# Numerical results for crystals of 5 elements: density and mean nearest-neighbour distance

Calculations with SevenNet-l3i5 in SevenNet gave the density and mean nearest-neighbour distance of 9 crystals of 5 elements, which the table reports. The mean atomic mass requires no calculation. It is fixed by the formula.

```
crystal,density (g/cm³),mean nearest-neighbour distance (Å),mean atomic mass (u)
Mn6Ga2Fe6AsP (I-42m),7.882,2.515,56.88
Ni2PdPtIr4Si8 (Cm),10.339,2.385,88.28
TiV3Co3PdSi4 (Pm),6.411,2.366,49.69
V4Co2Ni2SiGe3 (Fmm2),6.741,2.361,57.08
YSc2AlInN5 (Imm2),5.416,2.209,39.07
BaSrScTaO6 (F-43m),6.476,2.200,54.69
Mg2AlGaIn2O8 (Pm),5.053,1.976,35.92
KBe2BBr2O3 (R32),2.761,1.849,30.64
KBe2BO3F2 (R32),2.284,1.612,17.10
```

As a tendency, the crystals with the higher densities also have the larger mean nearest-neighbour distances. Compared with Mn6Ga2Fe6AsP, Ni2PdPtIr4Si8 has a higher density (10.339 g/cm³ against 7.882 g/cm³) but a mean nearest-neighbour distance that is smaller (2.385 Å against 2.515 Å). This pair runs against the tendency.